Results for crystals that contain silicon: band gap, effective electron mass and volume per atom

The following 7 crystals that contain silicon are shown with band gap, effective electron mass and volume per atom. The calculations used AM05 and were run in SIESTA. The mean atomic mass is fixed by the formula. It is not an output of the calculations. Calculated with AM05, band gaps usually come out smaller than in measurement.

| crystal | structure | mean atomic mass (u) | band gap (eV) | electron mass (mₑ) | volume per atom (Å³) |
|---|---|---|---|---|---|
| SiC | wurtzite | 20.05 | 2.15 | 0.4 | 10.465 |
| KAlSiO4 | P31c | 22.59 | 4.64 | 0.5 | 14.631 |
| ZrSi3O8 | Fmm2 | 25.29 | 5.32 | 1.4 | 20.814 |
| SiGeO4 | P-42_1m | 27.45 | 2.46 | 0.3 | 8.750 |
| CdSiO3 | R32 | 37.70 | 1.63 | 0.3 | 10.325 |
| Zn4SiS6 | Cc | 43.81 | 1.71 | 0.2 | 19.528 |
| Ag4SiGeS6 | P1 | 60.38 | 0.75 | 0.2 | 21.314 |

In general, the larger the effective electron mass, the larger the band gap. An exception is SiC. It has a larger effective electron mass than SiGeO4 (0.4 mₑ and 0.3 mₑ), yet a smaller band gap (2.15 eV and 2.46 eV). Averaged over the 4 crystals that contain oxygen, the band gap is 3.51 eV. For the others it is 1.54 eV.